### Results for crystals that contain oxygen: mean nearest-neighbour distance, band gap and density

For 11 crystals that contain oxygen, the mean nearest-neighbour distance, band gap and density were calculated with PBE+D3(BJ) using CP2K 2026.2, and the results are collected in the table below. The mean atomic mass needs no calculation, since it follows from the formula alone.

```
crystal    structure  mean nearest-neighbour distance (Å)  band gap (eV)  mean atomic mass (u)  density (g/cm³)
Li2HIO          Pnma                               1.6888            4.4                 31.56            2.862
ZnH2O2         P-3m1                               1.2060            2.5                 19.88            4.013
BaHgO2          R-3m                               2.1819            2.3                 92.48            6.210
Sr2SeO          R-3m                               2.7763            1.9                 67.55            4.867
LiIO4         I4_1/a                               1.9145            1.1                 32.97            4.360
CaSn2PbO6       Pmm2                               2.1294            1.1                 58.07            6.926
K2Cd2O3       P2_1/c                               2.3288            0.7                 50.14            4.490
Cu2O           Pn-3m                               1.8511            0.4                 47.70            6.083
SrCuSnO4        I4mm                               2.1046            0.0                 47.70            6.048
As2Te2O       P4/nmm                               2.5028            0.0                 84.21            6.308
BaCaO2          R-3m                               2.2614            0.0                 52.35            3.398
```

Crystals with a higher mean atomic mass tend to have a higher density as well, although the trend is not perfect. BaCaO2 and Cu2O go against this tendency. The mean atomic mass is higher for BaCaO2 (52.35 u) than for Cu2O (47.70 u), whereas the density of BaCaO2, 3.398 g/cm³, is lower than that of Cu2O, 6.083 g/cm³. The volume per atom of BaCaO2 is 25.579 Å³, compared with 13.021 Å³ for Cu2O. Density is the mean atomic mass over the volume per atom, so the extra room taken by the atoms of BaCaO2 outweighs their greater mass and makes it the less dense crystal. Of the crystals in the table, CaSn2PbO6 has the highest density (6.926 g/cm³) and Li2HIO the lowest density (2.862 g/cm³).